## Table of surface energy and mean nearest-neighbour distance for films with (010) faces that contain selenium

For 9 films with (010) faces that contain selenium, SevenNet-l3i5 calculations in SevenNet yield the surface energy and mean nearest-neighbour distance shown in the table.

| crystal | crystal structure | film | surface energy (J/m²) | mean nearest-neighbour distance (Å) |
|---|---|---|---|---|
| PdSe2(010) | Pa-3 | 9.4 Å | 0.0 | 2.482 |
| Pb5Se4S(010) | Immm | 6.2 Å | 0.1 | 2.806 |
| Hg3TeSe2(010) | Imm2 | 13.6 Å | 0.1 | 2.684 |
| CuSbSe2(010) | Pnma | 10.1 Å | 0.2 | 2.443 |
| Cd4Se3S(010) | Cm | 4.3 Å | 0.2 | 2.544 |
| Mg2Cd3Te4Se(010) | Cm | 9.2 Å | 0.2 | 2.717 |
| Zn4Te2SeS(010) | Cm | 10.4 Å | 0.3 | 2.438 |
| Ba2Bi2Se3O2(010) | C2/m | 4.2 Å | 0.3 | 2.392 |
| OsSe2(010) | Pnnm | 6.0 Å | 0.8 | 2.398 |

A higher surface energy usually goes with a smaller mean nearest-neighbour distance in this set. The trend fails for Mg2Cd3Te4Se(010) against PdSe2(010): Mg2Cd3Te4Se(010) leads in surface energy (0.2 J/m² against 0.0 J/m²), but its mean nearest-neighbour distance is larger (2.717 Å against 2.482 Å). Pb5Se4S(010) has the largest mean nearest-neighbour distance in the table, at 2.806 Å, and Ba2Bi2Se3O2(010) the smallest, at 2.392 Å.